All values below are calculated results, not measurements: lattice parameter b, Debye temperature and lattice parameter c of 7 crystals of space group Cmm2 that contain oxygen, obtained with PET-OMat-S using UPET.

| crystal | b (Å) | elastic Debye temperature (K) | c (Å) |
|---|---|---|---|
| VIr2RuO8 | 6.42 | 517.07 | 6.2726 |
| W2SiGeO8 | 6.43 | 567.11 | 6.1442 |
| Hf2SiGeO8 | 6.53 | 600.38 | 6.0821 |
| TiIr2WO8 | 6.84 | 485.37 | 5.8772 |
| TaNb2VO8 | 6.88 | 509.89 | 6.2101 |
| TiTa2NbO8 | 6.90 | 505.26 | 6.0341 |
| ZrHfTaNbO8 | 6.93 | 465.48 | 6.3316 |

The highest Debye temperature in the table belongs to Hf2SiGeO8 (600.38 K), the lowest to ZrHfTaNbO8 (465.48 K). In most cases, the crystal with the higher Debye temperature has the smaller lattice parameter b. The tendency breaks for Hf2SiGeO8 and VIr2RuO8. Although the Debye temperature of Hf2SiGeO8 (600.38 K) is higher than that of VIr2RuO8 (517.07 K), the lattice parameter b of Hf2SiGeO8 (6.53 Å) is larger than that of VIr2RuO8 (6.42 Å). For the 3 entries that contain niobium, the average Debye temperature comes to 493.54 K, and for the remainder to 542.48 K.